### Table: maximum atomic spin moment and maximum gap near the Fermi level for point defects in crystals that contain tantalum

We calculate maximum atomic spin moment and maximum gap near the Fermi level for 8 point defects in crystals that contain tantalum with HSE06, using VASP 6.6.1, and list them below. The crystal structures come from an earlier relaxation with PBEsol.

| crystal | crystal structure | defect | max. spin moment of an atom (μB) | max. gap near the Fermi level (eV) |
|---|---|---|---|---|
| Ba2TaBiO6 | R-3 | K-doped, cell of 30 atoms | 0.1 | 3.14 |
| LiTaO3 | R3c | Zr-doped, cell of 40 atoms | 0.2 | 4.92 |
| Y2TaNbO8 | C2 | Ca-doped, cell of 24 atoms | 0.2 | 4.63 |
| TaVO5 | Pnma | Zr-doped, cell of 28 atoms | 0.2 | 2.16 |
| Ta2O5 | Pmmn | 25% Hf | 0.3 | 2.20 |
| YScTa2O8 | P2 | W-doped, cell of 24 atoms | 0.8 | 3.13 |
| LuScTa2O8 | P2 | Ir-doped, cell of 24 atoms | 1.2 | 2.20 |
| GdTaO4 | C2/c | S-doped, cell of 24 atoms | 6.8 | 4.67 |

The largest maximum gap near the Fermi level belongs to Zr-doped LiTaO3 (4.92 eV), the smallest to Zr-doped TaVO5 (2.16 eV). The maximum atomic spin moment and the maximum gap near the Fermi level show no clear relation here.